**Computed electronic permittivity and maximum zone-centre phonon frequency without LO shift of crystals that contain arsenic**

The table below lists the electronic permittivity and maximum zone-centre phonon frequency without LO shift of 7 crystals that contain arsenic, calculated with r2SCAN+D3(BJ) in the unnamed plane-wave code. Mean atomic masses are listed for reference. They follow from the formulas rather than from the calculations.

| crystal | structure | mean atomic mass (u) | electronic relative permittivity | max. phonon at Γ, no LO shift (cm⁻¹) |
|---|---|---|---|---|
| SnAs2H22C16Br6F2 | P-1 | 20 | 2.98 | 3207.04 |
| MgAs2O6 | C2/m | 30 | 3.22 | 969.22 |
| As2TeH4C | P2_1/c | 37 | 4.24 | 2197.04 |
| AsCl5 | P2_1/c | 42 | 2.94 | 418.46 |
| AlAs | zinc blende | 51 | 8.20 | 362.88 |
| SrBiAsO6 | P312 | 52 | 3.82 | 668.49 |
| BaBiAsO6 | P312 | 57 | 3.81 | 663.05 |

On the whole, the maximum zone-centre phonon frequency without LO shift runs against the mean atomic mass. Where the mean atomic mass is higher, the maximum zone-centre phonon frequency without LO shift is usually lower. Not every pair follows it, however. For SrBiAsO6 the mean atomic mass is 52 u and for AsCl5 it is 42 u, so SrBiAsO6 has the higher mean atomic mass, but its maximum zone-centre phonon frequency without LO shift of 668.49 cm⁻¹ is higher than the 418.46 cm⁻¹ found for AsCl5. Another departure from the trend appears with BaBiAsO6 and AlAs. Although the mean atomic mass of BaBiAsO6 is higher (57 u compared with 51 u for AlAs), its maximum zone-centre phonon frequency without LO shift (663.05 cm⁻¹) is higher than that of AlAs (362.88 cm⁻¹). At 3207.04 cm⁻¹, the maximum zone-centre phonon frequency without LO shift of SnAs2H22C16Br6F2 is the highest listed, whereas that of AlAs, at 362.88 cm⁻¹, is the lowest.

The calculations leave open whether all of these crystals can be prepared, and some of them exist only as computed structures.